**Calculated density and mean nearest-neighbour distance of crystals that contain cadmium**

We calculated the density and mean nearest-neighbour distance of 17 crystals that contain cadmium. The calculations used MACE-MPA-0 and were run in MACE. The mean atomic mass column is not computed. It is fixed by the chemical formula.

| crystal | structure | density (g/cm³) | mean nearest-neighbour distance (Å) | mean atomic mass (u) |
|---|---|---|---|---|
| ErCd | CsCl type | 9.1 | 3.2172 | 140 |
| MgCd3 | R-3m | 6.6 | 3.0616 | 90 |
| Mg2CdAu | Heusler | 7.7 | 2.9223 | 89 |
| Cd5Se2S3 | R-3m | 6.2 | 2.7917 | 82 |
| ZnCdFeNi | Pmm2 | 8.4 | 2.6081 | 73 |
| CaZn5CdCo5 | P3m1 | 7.1 | 2.5507 | 65 |
| Cd3SO2 | P-3m1 | 7.0 | 2.4752 | 67 |
| Cd2GeSnAsP3 | P1 | 4.8 | 2.4540 | 73 |
| AlCd2AgS4 | Pmn2_1 | 4.2 | 2.3882 | 61 |
| Cd2ReC2 | Imm2 | 7.8 | 2.1653 | 87 |
| MgCd2PbO4 | Amm2 | 6.1 | 2.1532 | 65 |
| GaInCd2O5 | P6_3/mmc | 6.4 | 2.1094 | 54 |
| MgCdO2 | R3m | 4.8 | 2.0477 | 42 |
| Mg2ZnCdO4 | Pm | 4.5 | 2.0102 | 36 |
| Mg2ZnCdO4 | Amm2 | 4.3 | 2.0068 | 36 |
| CdCoB2 | Amm2 | 7.1 | 2.0025 | 48 |
| Cs2CdFeC6N6 | Fm-3m | 3.1 | 1.6271 | 37 |

The mean nearest-neighbour distance ranges from 1.6271 Å for Cs2CdFeC6N6 to 3.2172 Å for ErCd. Crystals with a larger mean nearest-neighbour distance mostly have a higher mean atomic mass as well.

An exception to the trend: CaZn5CdCo5 has a larger mean nearest-neighbour distance than Cd2ReC2 (2.5507 Å against 2.1653 Å), but a lower mean atomic mass (65 u against 87 u). Mg2ZnCdO4 (Pm) and CdCoB2 also break the trend. Mg2ZnCdO4 (Pm) has the larger mean nearest-neighbour distance (2.0102 Å against 2.0025 Å), but its mean atomic mass is lower (36 u against 48 u).